Here is what I got for 7 crystals of space group R-3c. The table lists their density of states near the Fermi level and lattice parameter c, all calculated with PBEsol in the unnamed code.

| crystal | DOS within 0.2 eV of the Fermi level (states/eV per atom) | c (Å) |
|---|---|---|
| LiWO3 | 0.27 | 13.5116 |
| Na2H3 | 0.42 | 12.4561 |
| Ag2Br3 | 1.00 | 18.5701 |
| Ag2Cl3 | 1.03 | 17.8632 |
| Cu2F3 | 0.84 | 14.4747 |
| LiOsO3 | 0.54 | 13.0096 |
| Ag2F3 | 1.08 | 16.6022 |

I get the highest density of states near the Fermi level for Ag2F3, 1.08 states/eV per atom, and the lowest density of states near the Fermi level for LiWO3, 0.27 states/eV per atom. As a rough trend, the entries with a higher density of states near the Fermi level also have a larger lattice parameter c. One case that doesn't fit is Ag2F3 compared with Ag2Br3. The density of states near the Fermi level of Ag2F3 is 1.08 states/eV per atom and that of Ag2Br3 is 1.00 states/eV per atom, but the lattice parameter c of Ag2F3 (16.6022 Å) is smaller than the 18.5701 Å of Ag2Br3. Taking only the 3 crystals that contain silver, the average density of states near the Fermi level is 1.04 states/eV per atom. The remaining crystals average 0.52 states/eV per atom.